Calculated density of states near the Fermi level and work function for films with (11-20) faces

Listed below are the density of states near the Fermi level and work function of 11 films with (11-20) faces. The values were calculated with VASP at the PW91 level. The crystal structures had been relaxed beforehand with PBEsol.

| crystal | crystal structure | film | DOS within 0.2 eV of the Fermi level (states/eV per atom) | work function (eV) |
|---|---|---|---|---|
| SrSi2(11-20) | R-3m | 7.8 Å | 0.5 | 2.952 |
| Li4InAg2Bi(11-20) | R3m | 11.6 Å | 0.3 | 3.794 |
| NbN(11-20) | WC type | 4.4 Å | 0.9 | 3.846 |
| Nb2CN(11-20) | P3m1 | 4.9 Å | 0.4 | 3.929 |
| TaNbC2(11-20) | P-6m2 | 9.1 Å | 0.6 | 3.950 |
| TaN(11-20) | WC type | 8.8 Å | 0.5 | 4.480 |
| RhRu(11-20) | R-3m | 4.0 Å | 1.5 | 4.504 |
| CoCu(11-20) | WC type | 8.6 Å | 1.1 | 4.518 |
| MoP(11-20) | WC type | 6.4 Å | 0.8 | 4.588 |
| NiGe(11-20) | R-3m | 9.8 Å | 0.6 | 4.645 |
| TaB2(11-20) | – | 9 Å, Ta at the surface | 0.3 | 4.765 |

For the crystals considered here, density of states near the Fermi level and work function vary largely independently of each other. The largest work function is found for TaB2(11-20) (4.765 eV), the smallest for SrSi2(11-20) (2.952 eV).